Crystals that contain antimony: maximum atomic spin moments

What follows is a table of maximum atomic spin moments for 18 crystals that contain antimony, computed with PBE in SIESTA 5.4.2. For the crystal structures, a relaxation with another method, PBEsol, was done first. Only the mean atomic mass is not a calculated value here. It is taken from the formula of each crystal.

| crystal | structure | max. spin moment of an atom (μB) | mean atomic mass (u) |
|---|---|---|---|
| FeSbO3 | R3c | 3.683 | 45.12 |
| FeCoSb2O6 | R3 | 3.742 | 45.43 |
| Ba2VSbO6 | Pm | 0.637 | 54.34 |
| BaTi2Sb2S | P4/mmm | 0.829 | 84.77 |
| Sc2FeSbO6 | Cm | 3.913 | 36.35 |
| MnCoSb | half-Heusler | 3.256 | 78.54 |
| Ba2Mn2Sb2O | P6_3/mmc | 4.459 | 92.01 |
| Mn2NiCuBiSb | P-4m2 | 3.990 | 93.81 |
| Fe3Ag3Sb2 | P4mm | 2.665 | 91.83 |
| CaFe4Sb12 | Im-3 | 0.576 | 101.45 |
| FeNiSbI | P3m1 | 1.600 | 90.80 |
| BaFe4Sb12 | Im-3 | 0.555 | 107.17 |
| VSbSe2O2 | Cmmm | 0.536 | 60.44 |
| Mn2NiCuBiSb | Pmm2 | 3.991 | 93.81 |
| FeNiSbCl | P3m1 | 2.676 | 67.94 |
| InNi2SbO6 | R3 | 1.442 | 45.00 |
| LaFe2SbO6 | R32 | 2.774 | 46.84 |
| VFeSb2O6 | R3 | 3.651 | 44.63 |

The maximum atomic spin moment ranges from 0.536 μB for VSbSe2O2 up to 4.459 μB for Ba2Mn2Sb2O. If you sort the crystals by mean atomic mass, the maximum atomic spin moment jumps around without any clear trend. Among the 4 crystals that contain manganese, the maximum atomic spin moment averages 3.924 μB, while the other crystals average 2.091 μB. With a mean atomic mass of 45.12 u, FeSbO3 is very close to InNi2SbO6 at 45.00 u. Even so, the maximum atomic spin moment of FeSbO3 is 3.683 μB, clearly apart from the 1.442 μB of InNi2SbO6.